## Density and volume per atom in crystals of space group Pmmn, calculated values

Calculated data: density and volume per atom of 11 crystals of space group Pmmn. Method: SevenNet-0. Program: SevenNet 0.13.0.

| crystal | density (g/cm³) | volume per atom (Å³) |
|---|---|---|
| FeNi3 | 8.77 | 10.97 |
| ZrTiN2 | 6.29 | 11.03 |
| Hf2CN | 13.11 | 12.13 |
| CaCu2O3 | 4.68 | 12.72 |
| Cu3Ge | 8.54 | 12.80 |
| Ta2O5 | 7.41 | 14.15 |
| ZnSnO2 | 6.06 | 14.80 |
| MgSnO2 | 4.86 | 14.94 |
| ZrTiSi4 | 4.43 | 15.70 |
| BaSrO4 | 5.02 | 15.92 |
| Mg2SeS | 3.41 | 19.41 |

Volume per atom ranges from 10.97 Å³ for FeNi3 to 19.41 Å³ for Mg2SeS. A larger volume per atom mostly goes with a lower density in this table. An example that breaks the trend is ZnSnO2, whose volume per atom of 14.80 Å³ is larger than the 12.72 Å³ of CaCu2O3, but whose density of 6.06 g/cm³ is higher than the 4.68 g/cm³ of CaCu2O3. ZnSnO2: more volume per atom than CaCu2O3, yet denser. Cause: mean atomic mass 54 u against 36 u. Cu3Ge against ZrTiN2 is likewise an exception. Volume per atom: 12.80 Å³ for Cu3Ge, 11.03 Å³ for ZrTiN2. Density: 8.54 g/cm³ for Cu3Ge, 6.29 g/cm³ for ZrTiN2. So Cu3Ge has the larger volume per atom but the higher density. The mean atomic mass of Cu3Ge is 66 u, against 42 u for ZrTiN2. This is why Cu3Ge is the denser of the two, despite its larger volume per atom.